I used the unnamed code with rVV10 to calculate the maximum gap near the Fermi level, defect formation energy and outward shift of the neighbours of 6 point defects in crystals that contain aluminium. The table collects the results.

```
crystal        crystal structure                                       defect  max. gap near the Fermi level (eV)  defect formation energy (eV)  mean outward shift of neighbours (Å)
Li3AlGa2Se3S3                 Cm   Li vacancy (site 2 of 2), cell of 35 atoms                                0.61                          2.47                                 0.035
AlGa7Se5S3                  P3m1    S vacancy (site 2 of 3), cell of 47 atoms                                0.30                          3.15                                −0.248
Al4TeSeS2                   P3m1           S-on-Te antisite, cell of 72 atoms                                0.90                         −1.87                                −0.095
AlGa2Te3                    C2/m  Te vacancy (next to 3 Ga), cell of 35 atoms                                0.64                          2.18                                −0.172
Al3Ga5Se4S4                 P3m1    S vacancy (site 2 of 4), cell of 47 atoms                                0.51                          3.15                                −0.233
AlB5N6                        Cm    N vacancy (site 6 of 6), cell of 35 atoms                                2.07                          6.38                                 0.010
```

Crystals with a larger outward shift of the neighbours mostly have a larger maximum gap near the Fermi level as well. I note the Li vacancy in Li3AlGa2Se3S3 and the S-on-Te antisite in Al4TeSeS2 as one departure from the rule. The outward shift of the neighbours of the Li vacancy in Li3AlGa2Se3S3 (0.035 Å) is larger than that of the S-on-Te antisite in Al4TeSeS2 (−0.095 Å), and still its maximum gap near the Fermi level, 0.61 eV, is smaller than 0.90 eV. The maximum gap near the Fermi level ranges from 0.30 eV for the S vacancy in AlGa7Se5S3 to 2.07 eV for the N vacancy in AlB5N6. The defects carry no charge, and each energy assumes that atoms are exchanged with the pure elements.